The table below lists the effective electron mass, volume per atom, density and minimum direct gap of 12 crystals of space group P2. All values were calculated with r2SCAN in VASP.

| crystal | electron mass (mₑ) | volume per atom (Å³) | density (g/cm³) | minimum direct gap (eV) |
|---|---|---|---|---|
| Al8As5P3 | 0.31 | 21.93 | 3.234 | 1.80 |
| SiGeSnO6 | 0.50 | 17.24 | 3.375 | 3.60 |
| HfSiO4 | 0.61 | 18.43 | 4.064 | 5.23 |
| Ga8As5P3 | 0.08 | 21.75 | 4.892 | 1.44 |
| ZrTiGe2O8 | 1.79 | 11.64 | 4.903 | 3.24 |
| Zr2HfTiO8 | 0.93 | 13.50 | 5.501 | 3.43 |
| Sc2TaNbO8 | 2.03 | 11.71 | 5.812 | 4.15 |
| TaVAl2O8 | 3.23 | 9.62 | 5.951 | 2.18 |
| Y2TaNbO8 | 3.78 | 12.26 | 6.542 | 4.27 |
| La2TaNbO8 | 2.44 | 13.78 | 6.823 | 4.16 |
| TaNbIn2O8 | 1.25 | 12.14 | 7.197 | 4.06 |
| ZnCdW2O8 | 1.96 | 11.88 | 7.846 | 3.39 |

As a rule, where the density is higher, the effective electron mass is larger too. The density of TaNbIn2O8 is higher than that of Sc2TaNbO8, 7.197 g/cm³ compared with 5.812 g/cm³, and still its effective electron mass is smaller: 1.25 mₑ for TaNbIn2O8, 2.03 mₑ for Sc2TaNbO8.

Another case of this kind involves ZnCdW2O8 and TaVAl2O8. Although ZnCdW2O8 has the higher density of the two, 7.846 g/cm³ compared with 5.951 g/cm³, its effective electron mass of 1.96 mₑ is smaller than the value of 3.23 mₑ found for TaVAl2O8. Ga8As5P3 and ZrTiGe2O8 sit almost level in density (4.892 g/cm³ and 4.903 g/cm³), while their effective electron mass values, 0.08 mₑ and 1.79 mₑ, are well apart.